# Band gaps of crystals of space group Pmn2_1 that contain tin

I calculated the band gaps of 8 crystals of space group Pmn2_1 that contain tin with PBE in Quantum ESPRESSO, and the table below lists the results. I took the mean atomic mass from the formula, not from the calculations.

| crystal | band gap (eV) | mean atomic mass (u) |
|---|---|---|
| Ge3Sn | 0.00 | 84.15 |
| NiCuAgSn | 0.00 | 87.20 |
| Cu2ZnSnS4 | 0.00 | 54.93 |
| Si2Ge3Sn | 0.23 | 65.46 |
| Sn2SeS | 0.68 | 87.11 |
| TiSnO4 | 1.73 | 38.43 |
| SnSiO4 | 1.75 | 35.13 |
| Li2ZnSnS4 | 1.80 | 40.78 |

On the whole the mean atomic mass falls as the band gap rises, with some exceptions. One exception is Sn2SeS: its band gap is larger than that of Cu2ZnSnS4 (0.68 eV against 0.00 eV), yet its mean atomic mass is higher (87.11 u against 54.93 u).